**Germanium vacancies in crystals that contain germanium: outward shift of the neighbours and maximum shift of a host atom**

This table covers 14 germanium vacancies in crystals that contain germanium. It shows the outward shift of the neighbours and maximum shift of a host atom of each. The values were computed with MACE-MPA-0, using MACE 0.3.16.

```json
[
  {"crystal": "GeC", "crystal structure": "R3m", "defect": "Ge vacancy (site 4 of 5), cell of 29 atoms", "mean outward shift of neighbours (Å)": 0.3, "max. shift of a host atom (Å)": 0.3},
  {"crystal": "Ge", "crystal structure": "Pm-3m", "defect": "Ge vacancy, cell of 31 atoms", "mean outward shift of neighbours (Å)": 0.2, "max. shift of a host atom (Å)": 0.2},
  {"crystal": "SiGe2SnO8", "crystal structure": "P2", "defect": "Ge vacancy (site 2 of 2), cell of 23 atoms", "mean outward shift of neighbours (Å)": 0.1, "max. shift of a host atom (Å)": 0.2},
  {"crystal": "Ge3SnTe3Se", "crystal structure": "Pm", "defect": "Ge vacancy (site 2 of 3), cell of 31 atoms", "mean outward shift of neighbours (Å)": 0.1, "max. shift of a host atom (Å)": 0.5},
  {"crystal": "RuGe", "crystal structure": "CsCl type", "defect": "Ge vacancy, cell of 31 atoms", "mean outward shift of neighbours (Å)": 0.0, "max. shift of a host atom (Å)": 0.1},
  {"crystal": "Hf3Ge2", "crystal structure": "P4/mbm", "defect": "Ge vacancy, cell of 29 atoms", "mean outward shift of neighbours (Å)": 0.0, "max. shift of a host atom (Å)": 0.1},
  {"crystal": "MoGe2", "crystal structure": "Pnma", "defect": "Ge vacancy (8-fold site), cell of 23 atoms", "mean outward shift of neighbours (Å)": -0.1, "max. shift of a host atom (Å)": 0.2},
  {"crystal": "SiGe", "crystal structure": "P3m1", "defect": "Ge vacancy (site 1 of 6), cell of 35 atoms", "mean outward shift of neighbours (Å)": -0.2, "max. shift of a host atom (Å)": 0.3},
  {"crystal": "SiGe3", "crystal structure": "P3m1", "defect": "Ge vacancy (site 2 of 9), cell of 47 atoms", "mean outward shift of neighbours (Å)": -0.3, "max. shift of a host atom (Å)": 0.3},
  {"crystal": "Si2Ge3C3", "crystal structure": "P3m1", "defect": "Ge vacancy (site 2 of 3), cell of 31 atoms", "mean outward shift of neighbours (Å)": -0.3, "max. shift of a host atom (Å)": 0.4},
  {"crystal": "Ge6SnC", "crystal structure": "P3m1", "defect": "Ge vacancy (site 4 of 6), cell of 31 atoms", "mean outward shift of neighbours (Å)": -0.3, "max. shift of a host atom (Å)": 0.4},
  {"crystal": "Si4Ge3C", "crystal structure": "P-43m", "defect": "Ge vacancy, cell of 31 atoms", "mean outward shift of neighbours (Å)": -0.5, "max. shift of a host atom (Å)": 0.6},
  {"crystal": "SiGe4", "crystal structure": "R-3m", "defect": "Ge vacancy (site 1 of 4), cell of 29 atoms", "mean outward shift of neighbours (Å)": -0.6, "max. shift of a host atom (Å)": 2.1},
  {"crystal": "Si3Ge", "crystal structure": "P3m1", "defect": "Ge vacancy (site 3 of 4), cell of 47 atoms", "mean outward shift of neighbours (Å)": -0.6, "max. shift of a host atom (Å)": 2.2}
]
```

- 7 crystals contain silicon. Their mean outward shift of the neighbours is −0.3 Å. The mean for the others is 0.0 Å.
- The outward shift of the neighbours mostly falls as the maximum shift of a host atom grows. A few crystals may break this pattern.
- An exception: the Ge vacancy in GeC has a maximum shift of a host atom of 0.3 Å, above the 0.1 Å of the Ge vacancy in RuGe. Its outward shift of the neighbours, 0.3 Å, is larger than the 0.0 Å of the Ge vacancy in RuGe.